### Debye temperature and band gap for a set of crystals of space group P-3m1

For 11 crystals of space group P-3m1, the Debye temperature and band gap given here were calculated with PBEsol, using ABINIT 10.8.3.

| crystal | elastic Debye temperature (K) | band gap (eV) |
|---|---|---|
| Zr2TiOs3 | 375.5 | 0.000 |
| Hf2TaC3 | 575.8 | 0.000 |
| Hf2TiC3 | 607.3 | 0.000 |
| SnPb2SeS2 | 235.8 | 0.000 |
| MgPb2SeS2 | 246.8 | 0.226 |
| Sc2AlN3 | 920.2 | 0.310 |
| Y2AlN3 | 608.4 | 0.367 |
| Mg3P2 | 445.8 | 1.124 |
| AlGa2N3 | 817.1 | 1.569 |
| ScGa2InO6 | 553.0 | 2.101 |
| K3I2Cl | 153.3 | 3.780 |

For the crystals listed, the Debye temperature and the band gap appear to be unrelated in any clear way. Averaged over the 3 crystals that contain aluminium, the Debye temperature is 781.9 K, compared with 399.2 K for the rest.